# Sheets that contain tellurium, calculated layer spacing and maximum atomic spin moment

For 12 sheets that contain tellurium, layer spacing and maximum atomic spin moment were calculated with rev-vdW-DF2 using VASP 6.6.1 and are tabulated below.

\begin{tabular}{lrrr}
\hline
crystal & form & layer spacing (Å) & max. spin moment of an atom (μB) \\
\hline
Mn2TeSe & 2 layers & 6.097 & 1.6 \\
CrTeSe & 3 layers & 6.176 & 2.6 \\
Cr2TeSe & 2 layers & 6.422 & 0.4 \\
HfVTe2S2 & 2 layers & 6.430 & 1.2 \\
FeTe & 2 layers & 6.554 & 2.0 \\
TaCrTe4 & 2 layers & 6.742 & 2.7 \\
CrGeTe3 & 2 layers & 6.828 & 3.0 \\
MnNiTe2 & 4 layers & 6.883 & 3.3 \\
Cr2TeSe2 & 3 layers & 9.093 & 3.0 \\
MnBi2Te2S2 & 2 layers & 13.058 & 4.2 \\
MnGe2Te4 & 2 layers & 13.449 & 3.2 \\
MnBi2Te4 & 2 layers & 13.735 & 4.2 \\
\hline
\end{tabular}

In most cases a crystal with a larger maximum atomic spin moment also has a larger layer spacing. Compared with Cr2TeSe, Mn2TeSe has the larger maximum atomic spin moment (1.6 μB against 0.4 μB), yet its layer spacing of 6.097 Å is smaller than the 6.422 Å of Cr2TeSe.